### The mean nearest-neighbour distance, maximum atomic spin moment and density of crystals of space group Imm2 that contain iron

Here are the mean nearest-neighbour distance, maximum atomic spin moment and density I calculated for 17 crystals of space group Imm2 that contain iron, using PBEsol as implemented in VASP 6.6.1.

```
crystal,mean nearest-neighbour distance (Å),max. spin moment of an atom (μB),density (g/cm³)
FeNiPt,2.5559,2.8,13.81
MnFeNi2,2.4500,2.3,8.91
Fe3PtB4,1.9749,1.3,9.91
YCr5Fe7,2.3275,1.6,7.97
TiFePbBiO6,1.9749,3.9,7.78
Fe3CoB4,1.9495,1.5,7.22
Fe2CoNi,2.4345,2.1,8.95
Fe2CoCuB4,1.9379,0.9,7.33
Mn3FeNiPd3,2.5986,3.7,9.23
FeCoNiPt,2.5100,2.7,12.85
MnFeCo2,2.4163,2.7,8.58
FeCoNi,2.4420,2.5,9.01
FeCoTe2,2.5273,1.6,8.98
Fe3NiB4,1.9474,1.3,7.20
FePt,2.6232,3.0,15.51
FeCoPd,2.5139,2.8,9.96
FeCoPt,2.5514,2.7,13.80
```

No crystal in the table has a mean nearest-neighbour distance above that of FePt, which is 2.6232 Å, or below that of Fe2CoCuB4, which is 1.9379 Å. The mean nearest-neighbour distance and the density broadly go together here, so that a larger mean nearest-neighbour distance usually comes with a higher density.

An example that does not follow the pattern is MnFeNi2, whose mean nearest-neighbour distance of 2.4500 Å exceeds the 1.9749 Å of Fe3PtB4, while the density of MnFeNi2 (8.91 g/cm³) is lower than that of Fe3PtB4 (9.91 g/cm³). A similar mean nearest-neighbour distance does not guarantee a similar density: FeCoTe2 and FeCoPt have mean nearest-neighbour distances of 2.5273 Å and 2.5514 Å but densities of 8.98 g/cm³ and 13.80 g/cm³.